Maximum gap near the Fermi level and distance to the site's neighbours across sulfur-doped crystals that contain phosphorus, calculated values

For 10 sulfur-doped crystals that contain phosphorus I calculated the maximum gap near the Fermi level and distance to the site's neighbours with PBEsol in the unnamed plane-wave code. The results are in the table that follows.

| crystal | crystal structure | defect | max. gap near the Fermi level (eV) | mean distance to neighbours (Å) |
|---|---|---|---|---|
| AlIn4As2P3 | R3m | S-doped, cell of 30 atoms | 0.20 | 2.63 |
| ZnSnP2 | I-42d | S-doped, cell of 32 atoms | 0.57 | 2.51 |
| Al4GaInAs2P4 | C2 | S-doped, cell of 36 atoms | 1.34 | 2.48 |
| Ga5As3P2 | R3m | S-doped, cell of 40 atoms | 0.43 | 2.47 |
| Ga7SbAs3P3 | Imm2 | S-doped, cell of 28 atoms | 0.35 | 2.45 |
| Al4SbP3 | Cm | S-doped, cell of 32 atoms | 0.59 | 2.42 |
| MgSiP2 | I-42d | S-doped, cell of 40 atoms | 1.15 | 2.30 |
| NaLiAsPN4 | I-4 | S-doped, cell of 32 atoms | 1.60 | 2.16 |
| MgPSe3 | – | S-doped, sheet, cell of 40 atoms | 2.01 | 2.04 |
| B3PC6N2 | P1 | S-doped, cell of 48 atoms | 1.41 | 1.82 |

S-doped MgPSe3 has the largest maximum gap near the Fermi level in the table, at 2.01 eV, and S-doped AlIn4As2P3 the smallest maximum gap near the Fermi level, at 0.20 eV. The data show an inverse link between distance to the site's neighbours and maximum gap near the Fermi level, although some crystals may not follow it. Not every crystal fits. Compared with S-doped Ga7SbAs3P3, S-doped ZnSnP2 has a larger distance to the site's neighbours (2.51 Å versus 2.45 Å) but a larger maximum gap near the Fermi level (0.57 eV versus 0.35 eV). The distance to the site's neighbours of S-doped Al4GaInAs2P4, 2.48 Å, is close to that of S-doped Ga5As3P2, 2.47 Å. Their maximum gaps near the Fermi level are not close: 1.34 eV for S-doped Al4GaInAs2P4 and 0.43 eV for S-doped Ga5As3P2.